Calculated values for crystals that contain niobium: elastic constant C11, elastic constant C44, shear modulus and volume per atom

Collected below are the elastic constant C11, elastic constant C44, shear modulus and volume per atom of 10 crystals that contain niobium, obtained from PET-OMAD-S calculations carried out with UPET 0.3.1.

```
crystal    structure  C11 (GPa)  C44 (GPa)  shear modulus (GPa)  volume per atom (Å³)
TaNb4N5         R-3m      529.8        212                  154                  10.5
ZrNbC2        P4/mmm      442.0        123                  154                  11.8
Zr2NbCN2        P3m1      424.3        184                  146                  11.6
NbAlC2         P-6m2      419.2         47                   99                  10.7
Zr2Nb2VN5        R3m      403.4        178                  122                  10.6
NbMo4           R-3m      319.4         20                   33                  16.2
NbAgSi2       P4/nmm      226.9         73                   67                  15.3
Ta3Nb3Pb2        R32      210.6         61                   40                  18.7
MgNb3          Pm-3n      193.8         12                   22                  17.7
TiNbAl10         R-3      155.4         85                   67                  15.9
```

Taken together, the 3 crystals that contain zirconium reach a mean shear modulus of 141 GPa. For the remaining crystals the mean is 69 GPa. A higher shear modulus generally goes along with a higher elastic constant C44 in this table. A comparison of ZrNbC2 with Zr2NbCN2 runs the other way. With 154 GPa against 146 GPa, the shear modulus of ZrNbC2 is higher, while its elastic constant C44, 123 GPa against 184 GPa, is lower.